For 16 crystals that contain selenium, we report the density and volume per atom as obtained from calculations with PBEsol+D3, run in GPAW 26.7.0. The mean atomic mass in the table is not a result of the calculations but follows directly from the chemical formula.

```json
[
  {"crystal": "TiSe2", "structure": "CdI2 type", "density (g/cm³)": 5.7, "volume per atom (Å³)": 19.88, "mean atomic mass (u)": 69},
  {"crystal": "WSeS", "structure": "P-3m1", "density (g/cm³)": 9.0, "volume per atom (Å³)": 18.11, "mean atomic mass (u)": 98},
  {"crystal": "PtSe2", "structure": "CdI2 type", "density (g/cm³)": 10.4, "volume per atom (Å³)": 18.76, "mean atomic mass (u)": 118},
  {"crystal": "SnSe2", "structure": "CdI2 type", "density (g/cm³)": 6.1, "volume per atom (Å³)": 24.96, "mean atomic mass (u)": 92},
  {"crystal": "Cd2SeS", "structure": "P3m1", "density (g/cm³)": 5.5, "volume per atom (Å³)": 25.50, "mean atomic mass (u)": 84},
  {"crystal": "TiSe", "structure": "NiAs type", "density (g/cm³)": 6.5, "volume per atom (Å³)": 16.18, "mean atomic mass (u)": 63},
  {"crystal": "CdSe", "structure": "wurtzite", "density (g/cm³)": 5.9, "volume per atom (Å³)": 27.12, "mean atomic mass (u)": 96},
  {"crystal": "TiSe", "structure": "P4/nmm", "density (g/cm³)": 5.0, "volume per atom (Å³)": 21.12, "mean atomic mass (u)": 63},
  {"crystal": "SnSeS", "structure": "P3m1", "density (g/cm³)": 5.5, "volume per atom (Å³)": 23.14, "mean atomic mass (u)": 77},
  {"crystal": "PtTeSe", "structure": "P3m1", "density (g/cm³)": 10.7, "volume per atom (Å³)": 20.85, "mean atomic mass (u)": 134},
  {"crystal": "TaSeS", "structure": "P3m1", "density (g/cm³)": 8.5, "volume per atom (Å³)": 18.97, "mean atomic mass (u)": 97},
  {"crystal": "TiTeSe", "structure": "P3m1", "density (g/cm³)": 6.3, "volume per atom (Å³)": 22.32, "mean atomic mass (u)": 85},
  {"crystal": "MoSe2", "structure": "P6_3/mmc", "density (g/cm³)": 7.3, "volume per atom (Å³)": 19.12, "mean atomic mass (u)": 85},
  {"crystal": "Zn2SeS", "structure": "P-4m2", "density (g/cm³)": 5.0, "volume per atom (Å³)": 20.16, "mean atomic mass (u)": 60},
  {"crystal": "VSe2", "structure": "CdI2 type", "density (g/cm³)": 6.2, "volume per atom (Å³)": 18.51, "mean atomic mass (u)": 70},
  {"crystal": "ZnSe", "structure": "zinc blende", "density (g/cm³)": 5.5, "volume per atom (Å³)": 21.68, "mean atomic mass (u)": 72}
]
```

The mean atomic masses and densities in the table broadly rise together, so that a crystal with a higher mean atomic mass usually also has a higher density. One departure from this trend is Cd2SeS: its mean atomic mass of 84 u is higher than that of TiSe (NiAs type) (63 u), yet its density, 5.5 g/cm³, is lower than the 6.5 g/cm³ of TiSe (NiAs type). Even with heavier atoms, Cd2SeS ends up less dense than TiSe (NiAs type), because its volume per atom of 25.50 Å³ exceeds the 16.18 Å³ of TiSe (NiAs type) by enough to compensate. Since density is simply mean atomic mass over volume per atom, nothing else is needed to explain this. A close match in mean atomic mass does not imply a close match in density, as the comparison of CdSe and TaSeS shows: their mean atomic masses are 96 u and 97 u, their densities 5.9 g/cm³ and 8.5 g/cm³.